**Crystals of four elements compared by mean nearest-neighbour distance, formation energy and Poisson's ratio**

For 14 crystals of four elements, the table gives the mean nearest-neighbour distance, formation energy and Poisson's ratio as calculated with MACE-MPA-0 in MACE.

```
crystal             mean nearest-neighbour distance (Å)  formation energy (eV/atom)  Poisson's ratio
BaCaZr2O6 (Cmcm)                                   2.22                     −3.3537           0.2749
BaCaTi2O6 (P4mm)                                   2.04                     −3.2264           0.2514
MgZn4CdO6 (Cmmm)                                   2.13                     −1.5675           0.3290
AlGa3Bi3P (Pmm2)                                   2.64                     −0.0435           0.3392
In6AsP2N3 (P3m1)                                   2.31                      0.0533           0.3393
V2Ga2CoRe3 (R3m)                                   2.55                     −0.0963           0.3398
Na2BiSbO6 (R3)                                     2.10                     −1.5597           0.2943
LaTaGe2O8 (I-4m2)                                  1.86                     −2.4614           0.3333
TaVWSi6 (I4mm)                                     2.57                     −0.4016           0.2422
ScGaIn2O6 (P-6m2)                                  2.06                     −2.2656           0.3166
Li4ZnAg2Si (R3m)                                   2.63                     −0.2436           0.2784
Ba2TaSnO6 (P4/mmm)                                 2.23                     −2.7001           0.2099
PdPt3Te5Se3 (R3)                                   2.67                     −0.2977           0.3464
GaB5Sb5As (Cm)                                     2.26                      0.3210           0.3156
```

Of all crystals listed, PdPt3Te5Se3 shows the largest mean nearest-neighbour distance, at 2.67 Å, while LaTaGe2O8 shows the smallest, at 1.86 Å. In most cases, the crystal with the larger mean nearest-neighbour distance also has the higher formation energy. The tendency does not hold for PdPt3Te5Se3 and GaB5Sb5As. With a mean nearest-neighbour distance of 2.67 Å, PdPt3Te5Se3 exceeds GaB5Sb5As (2.26 Å) in this respect, but its formation energy of −0.2977 eV/atom is lower than that of GaB5Sb5As, which is 0.3210 eV/atom. These calculations leave open whether all the crystals can be made, since some of them are known only from theory.